Unnamed-code calculations at the PBEsol level supplied the maximum shift of a host atom, defect formation energy and maximum gap near the Fermi level of the 8 copper interstitials collected here.

```
crystal     crystal structure                             defect  max. shift of a host atom (Å)  defect formation energy (eV)  max. gap near the Fermi level (eV)
Pb3TeSeS                 P3m1  Cu interstitial, cell of 25 atoms                            0.2                         1.010                                 0.3
BaSrCd4P4                C2/m  Cu interstitial, cell of 31 atoms                            0.2                         1.609                                 0.5
Si4SnC5                    Cm  Cu interstitial, cell of 31 atoms                            0.2                         4.541                                 1.2
Sc2GaInO6                  R3  Cu interstitial, cell of 41 atoms                            0.3                         4.369                                 2.2
LuTlSe2                  R-3m  Cu interstitial, cell of 29 atoms                            0.5                         1.758                                 0.8
Y2ScInN4                 C2/m  Cu interstitial, cell of 33 atoms                            0.5                         3.683                                 0.9
AlGa3In4N8                 Cm  Cu interstitial, cell of 33 atoms                            0.7                         3.470                                 0.6
ZnCdO2                 Pmn2_1  Cu interstitial, cell of 33 atoms                            0.8                         1.731                                 0.2
```

Where the maximum gap near the Fermi level is larger, the defect formation energy is usually higher too. One pair that goes against it is the Cu interstitial in Pb3TeSeS and the Cu interstitial in ZnCdO2. Although the Cu interstitial in Pb3TeSeS has the larger maximum gap near the Fermi level, 0.3 eV compared with 0.2 eV, its defect formation energy of 1.010 eV is lower than the 1.731 eV of the Cu interstitial in ZnCdO2. The highest defect formation energy in the table belongs to the Cu interstitial in Si4SnC5, at 4.541 eV, and the lowest defect formation energy to the Cu interstitial in Pb3TeSeS, at 1.010 eV.